This table gives band gap and electron affinity for 10 films that contain aluminium. The values are not measured. They were calculated with PBE+D3, using SIESTA 5.4.2. All structures had first been relaxed with PBE. The properties were then calculated with another method.

```json
[
  {"crystal": "AlInP2(11-20)", "crystal structure": "R3m", "film": "6.1 Å", "band gap (eV)": 0.6, "electron affinity (eV)": 4.7},
  {"crystal": "Al2Ga2InSb5(11-20)", "crystal structure": "R3m", "film": "8.9 Å", "band gap (eV)": 0.8, "electron affinity (eV)": 3.7},
  {"crystal": "AlInCdO4(11-20)", "crystal structure": "R3m", "film": "8.4 Å", "band gap (eV)": 1.1, "electron affinity (eV)": 4.7},
  {"crystal": "AlGa4P5(100)", "crystal structure": "I-4", "film": "13.1 Å", "band gap (eV)": 1.2, "electron affinity (eV)": 3.3},
  {"crystal": "AlInAs2(11-20)", "crystal structure": "R3m", "film": "8.4 Å", "band gap (eV)": 1.3, "electron affinity (eV)": 3.8},
  {"crystal": "AlGaO3(11-20)", "crystal structure": "R3c", "film": "7.4 Å", "band gap (eV)": 2.1, "electron affinity (eV)": 4.9},
  {"crystal": "Al2GaP3(100)", "crystal structure": "I-4m2", "film": "3.9 Å", "band gap (eV)": 2.2, "electron affinity (eV)": 3.5},
  {"crystal": "GaAlN2(010)", "crystal structure": "Cm", "film": "6.3 Å", "band gap (eV)": 2.3, "electron affinity (eV)": 3.5},
  {"crystal": "AlN(11-20)", "crystal structure": "wurtzite", "film": "7.8 Å", "band gap (eV)": 2.8, "electron affinity (eV)": 2.8},
  {"crystal": "CaLaAlO4(100)", "crystal structure": "I4mm", "film": "9.3 Å", "band gap (eV)": 3.0, "electron affinity (eV)": 1.4}
]
```

Crystals with a larger electron affinity mostly have a smaller band gap. This is a tendency, not a strict rule. AlGaO3(11-20) and Al2Ga2InSb5(11-20) do not follow this tendency. AlGaO3(11-20) has the larger electron affinity (4.9 eV against 3.7 eV), but its band gap is larger (2.1 eV against 0.8 eV).

Among these crystals, the electron affinity ranges from 1.4 eV for CaLaAlO4(100) to 4.9 eV for AlGaO3(11-20). If we take the 4 crystals that contain indium, their average electron affinity is 4.2 eV. The remaining crystals average 3.2 eV.